For 17 crystals of space group Pm-3m that contain phosphorus, the lattice parameters a were obtained from PBEsol calculations in VASP 6.6.1 and are collected in the following table. No calculation is involved in the mean atomic mass, which is fixed by the formula of each compound.

| crystal | a (Å) | mean atomic mass (u) |
|---|---|---|
| GaFe3P | 4.100 | 53.65 |
| Mg3PN | 4.150 | 23.58 |
| Al4P3N | 4.850 | 26.86 |
| Sr3PN | 5.015 | 61.57 |
| Mg3PCl3 | 5.188 | 30.03 |
| Ca3BiP | 5.356 | 72.04 |
| Ca3AsP | 5.356 | 45.23 |
| Y3AlP4 | 5.519 | 52.20 |
| Y3ScP4 | 5.526 | 54.45 |
| Y3GaP4 | 5.544 | 57.54 |
| Sn4AsP3 | 5.567 | 80.34 |
| YP6 | 5.572 | 39.25 |
| Y3InP4 | 5.599 | 63.18 |
| Y3TlP4 | 5.631 | 74.37 |
| Lu4Sb3P | 5.881 | 137.02 |
| Sr3PCl3 | 5.959 | 57.17 |
| La4PSe3 | 6.004 | 102.94 |

A tendency for the mean atomic mass to be higher in crystals whose lattice parameter a is larger can be seen in the table. Contrary to this tendency, YP6 has a larger lattice parameter a than Sr3PN (5.572 Å against 5.015 Å), while its mean atomic mass is lower (39.25 u against 61.57 u). An additional counterexample is provided by Sr3PCl3 relative to Sn4AsP3. The larger lattice parameter a is found for Sr3PCl3 (5.959 Å, as opposed to 5.567 Å), while the mean atomic mass of Sr3PCl3, at 57.17 u, is lower than that of Sn4AsP3 at 80.34 u.